# Calculated formation energy and mean nearest-neighbour distance of crystals of space group P6/mmm that contain gold

Below are the formation energy and mean nearest-neighbour distance of 7 crystals of space group P6/mmm that contain gold. These were computed, not measured. We used PBE as run in VASP 6.6.1.

| crystal | formation energy (eV/atom) | mean nearest-neighbour distance (Å) |
|---|---|---|
| YZn4Au | −0.3483 | 2.702 |
| SrAu2 | −0.7449 | 2.980 |
| NaAu5 | −0.2144 | 2.890 |
| RbAu5 | −0.1989 | 2.922 |
| BaAu5 | −0.4620 | 2.933 |
| SrAu5 | −0.4613 | 2.926 |
| KAu5 | −0.2338 | 2.910 |

A higher formation energy generally went with a smaller mean nearest-neighbour distance. This was a tendency, not a strict rule. The tendency failed for RbAu5 and YZn4Au. RbAu5 had a higher formation energy (−0.1989 eV/atom against −0.3483 eV/atom). But its mean nearest-neighbour distance of 2.922 Å was larger than the 2.702 Å of YZn4Au. In NaAu5 2.890 Å, KAu5 2.910 Å, RbAu5 2.922 Å, one element moved down its group. The mean nearest-neighbour distance rose without a break. Of all the crystals, SrAu2 reached the largest mean nearest-neighbour distance: 2.980 Å. YZn4Au had the smallest mean nearest-neighbour distance: 2.702 Å.